The following table gives band gaps for 8 crystals that contain aluminium. The values were obtained from RPBE calculations performed with ABINIT 10.8.3. All calculations start from geometries previously relaxed with PBEsol. The mean atomic mass is not a calculated result but follows directly from the chemical formula.

```
crystal	structure	mean atomic mass (u)	band gap (eV)
AlGaIn2O6	R3	42.2	2.359
AlP	zinc blende	29.0	1.664
AlInO3	R3c	38.0	2.627
Ti3Al11W2	P4mm	50.5	0.000
Al2SbAs	P-4m2	62.7	0.793
AlIn3P4	P-43m	61.9	1.392
KAlF4	P4/mbm	23.7	7.590
AlInP2	P-4m2	50.9	1.723
```

As a rule, though not without exception, the crystals with a higher mean atomic mass show a smaller band gap. AlGaIn2O6 and AlP run against this tendency. The mean atomic mass of AlGaIn2O6 is higher (42.2 u against 29.0 u), yet its band gap is larger (2.359 eV against 1.664 eV). Among the crystals listed, KAlF4 has the largest band gap (7.590 eV) and Ti3Al11W2 the smallest (0.000 eV).